Distance to the site's neighbours and change in volume per atom for a set of point defects in crystals that contain platinum

Calculations with rVV10, carried out in the unnamed plane-wave code, yielded the distance to the site's neighbours and change in volume per atom of the 9 point defects in crystals that contain platinum shown in the table.

| crystal | crystal structure | defect | mean distance to neighbours (Å) | change in volume (%) |
|---|---|---|---|---|
| Pt3Se2S4 | P-3m1 | 16.7% Bi | 2.858 | 3.96 |
| Pt3SnSe4S4 | P2/m | 25% Cl | 2.721 | 3.34 |
| PtSnS4 | P-3m1 | Sb-doped, cell of 24 atoms | 2.645 | 2.51 |
| Zr3PtTe4S4 | Pm | Br-doped, cell of 24 atoms | 3.011 | 1.62 |
| PtS2 | CdI2 type | 5.56% Sb | 2.662 | 0.39 |
| Pt5Te2Se8 | P3m1 | As-doped, cell of 45 atoms | 2.562 | -0.14 |
| Hf2PtS6 | P-3m1 | As-doped, cell of 36 atoms | 2.680 | -0.68 |
| PdPt5Se12 | C2/m | As-doped, cell of 36 atoms | 2.533 | -0.72 |
| TiPt2SnSe8 | P3m1 | Al-doped, cell of 48 atoms | 2.615 | -1.77 |

A larger distance to the site's neighbours is in general accompanied by a larger change in volume per atom. One departure is seen for Br-doped Zr3PtTe4S4, whose distance to the site's neighbours of 3.011 Å is larger than the 2.721 Å of Pt3SnSe4S4 with 25% Cl, while its change in volume per atom of 1.62 % is smaller than the 3.34 % of Pt3SnSe4S4 with 25% Cl. For the 6 crystals that contain sulfur, the mean change in volume per atom amounts to 1.86 %. For all others it is -0.88 %.